**Crystals of space group R-3m compared by density, volume per atom and band gap**

This table contains calculated values of density, volume per atom and band gap for 6 crystals of space group R-3m. All calculations were done in the unnamed code using LDA+U.

\begin{tabular}{lrrr}
\hline
crystal & density (g/cm³) & volume per atom (Å³) & band gap (eV) \\
\hline
CuScO2 & 4.77 & 12.2 & 3.4 \\
NiO & 7.13 & 8.7 & 2.7 \\
InCuO2 & 6.57 & 13.3 & 1.2 \\
LuNbC2 & 10.16 & 11.9 & 0.0 \\
LaNbC2 & 7.59 & 14.0 & 0.0 \\
YNbC2 & 6.75 & 12.7 & 0.0 \\
\hline
\end{tabular}

The highest density in the table is that of LuNbC2, 10.16 g/cm³, and the lowest is that of CuScO2, 4.77 g/cm³. For most crystals in the table, a larger band gap corresponds to a lower density. This does not hold for NiO and InCuO2: NiO has the larger band gap of the two, 2.7 eV compared with 1.2 eV, while its density of 7.13 g/cm³ is higher than the 6.57 g/cm³ of InCuO2.